# Point defects in crystals that contain vanadium, distance to the site's neighbours, substitution energy, density of states near the Fermi level and change in volume per atom

The table below lists distance to the site's neighbours, substitution energy, density of states near the Fermi level and change in volume per atom for 19 point defects in crystals that contain vanadium, all calculated with PBEsol in the unnamed plane-wave code.

| crystal | crystal structure | defect | mean distance to neighbours (Å) | substitution energy (eV) | DOS within 0.4 eV of the Fermi level (states/eV per atom) | change in volume (%) |
|---|---|---|---|---|---|---|
| VFe2N3 | P3m1 | Mn-doped, cell of 24 atoms | 1.85 | 0.92 | 0.72 | −1.0 |
| VB2 | P6/mmm | Ga-doped, cell of 24 atoms | 1.93 | 4.24 | 0.40 | 5.8 |
| V3CrO8 | Cmmm | Sc-doped, cell of 24 atoms | 2.07 | −2.15 | 0.34 | 2.4 |
| VWN2 | Pmm2 | Ti-doped, cell of 32 atoms | 2.12 | −1.34 | 0.41 | 0.6 |
| VO2 | P4_2/mnm | Lu-doped, cell of 24 atoms | 2.14 | −1.83 | 0.46 | 4.6 |
| TaVC2 | R-3m | Ti-doped, cell of 28 atoms | 2.16 | −0.85 | 0.41 | −0.8 |
| Ta3Nb2VC3 | P3m1 | Sc-doped, cell of 36 atoms | 2.24 | 0.58 | 0.48 | 0.4 |
| TiVRuC | P-3m1 | Se-doped, cell of 32 atoms | 2.30 | 2.95 | 0.71 | 3.7 |
| Ta2V3Mn | R-3m | Fe-doped, cell of 24 atoms | 2.44 | −0.06 | 0.72 | −1.1 |
| V7Co | Im-3m | Mo-doped, cell of 32 atoms | 2.55 | −0.24 | 1.24 | 0.6 |
| V5S4 | I4/m | Sn-doped, cell of 27 atoms | 2.63 | 4.99 | 0.69 | 4.2 |
| V3Cu2 | I4/mmm | Pd-doped, cell of 25 atoms | 2.72 | −0.68 | 0.79 | 1.1 |
| V3Ge | Pm-3n | Sn-doped, cell of 32 atoms | 2.72 | 1.18 | 1.25 | 1.6 |
| VIr3 | I4/mmm | Ag-doped, cell of 32 atoms | 2.75 | 1.51 | 0.77 | 0.6 |
| V3Si | Pm-3n | Nb-doped, cell of 32 atoms | 2.75 | 0.38 | 1.22 | 1.3 |
| VPt3 | Cu3Au type | Nb-doped, cell of 32 atoms | 2.76 | −0.54 | 0.98 | 0.9 |
| V3Pt | Pm-3n | Mo-doped, cell of 32 atoms | 2.79 | 0.50 | 1.23 | 0.6 |
| TiV3Al2C2 | P3m1 | Cd-doped, cell of 32 atoms | 2.85 | 0.96 | 0.50 | 1.3 |
| V3Sn | Pm-3n | Ti-doped, cell of 32 atoms | 2.88 | −0.14 | 1.36 | 0.7 |

Of all crystals in the table, Ti-doped V3Sn has the highest density of states near the Fermi level (1.36 states/eV per atom) and Sc-doped V3CrO8 the lowest density of states near the Fermi level (0.34 states/eV per atom). Density of states near the Fermi level and distance to the site's neighbours tend to go up together here: where the density of states near the Fermi level is higher, the distance to the site's neighbours is mostly larger as well. Not every pair follows it. For Mo-doped V7Co the density of states near the Fermi level is 1.24 states/eV per atom and for Cd-doped TiV3Al2C2 it is 0.50 states/eV per atom, but the distance to the site's neighbours of Mo-doped V7Co (2.55 Å) is smaller than that of Cd-doped TiV3Al2C2 (2.85 Å). Mn-doped VFe2N3 and Ti-doped TaVC2 are another exception: Mn-doped VFe2N3 has the higher density of states near the Fermi level (0.72 states/eV per atom against 0.41 states/eV per atom), yet its distance to the site's neighbours is smaller than that of Ti-doped TaVC2 (1.85 Å against 2.16 Å). A close match in density of states near the Fermi level doesn't mean a close distance to the site's neighbours. Compare Mn-doped VFe2N3 (0.72 states/eV per atom, 1.85 Å) with Se-doped TiVRuC (0.71 states/eV per atom, 2.30 Å). All defects here are neutral. Their energies refer to atoms exchanged with the pure elements.